Table of calculated minimum direct gaps: crystals that contain barium

The table reports minimum direct gaps for 9 crystals that contain barium. These values were not measured but calculated, with vdW-DF-cx in VASP 6.6.1. The crystal structures had previously been relaxed with PBE. The mean atomic mass listed in the table is obtained from the formula alone, not from the calculations. These calculations leave open whether every crystal listed can actually be prepared. Some of them exist only on paper.

```
crystal     structure  minimum direct gap (eV)  mean atomic mass (u)
BaGeF6           R-3m                     5.61                    40
Ba2SrTi3O9       Pmm2                     2.34                    43
Ba2GaPO6         Pmm2                     1.37                    47
Ba2VGaO6         Pmm2                     1.57                    49
Ba2ZnMoO6       Fm-3m                     2.31                    53
Ba2NbGaO6        Pmm2                     1.53                    53
Ba2TaGaO6      P4/mmm                     1.75                    62
BaZr2PbO6        Pmm2                     3.56                    62
BaSrAg4O4          C2                     1.59                    72
```

When the crystals are compared by minimum direct gap, no consistent pattern in the mean atomic mass emerges. When the table is divided into the 4 crystals that contain gallium and the others, mean minimum direct gaps of 1.56 eV and 3.08 eV are found, respectively. For Ba2VGaO6 and BaSrAg4O4, the minimum direct gap is almost identical (1.57 eV against 1.59 eV), whereas the mean atomic mass differs clearly (49 u against 72 u).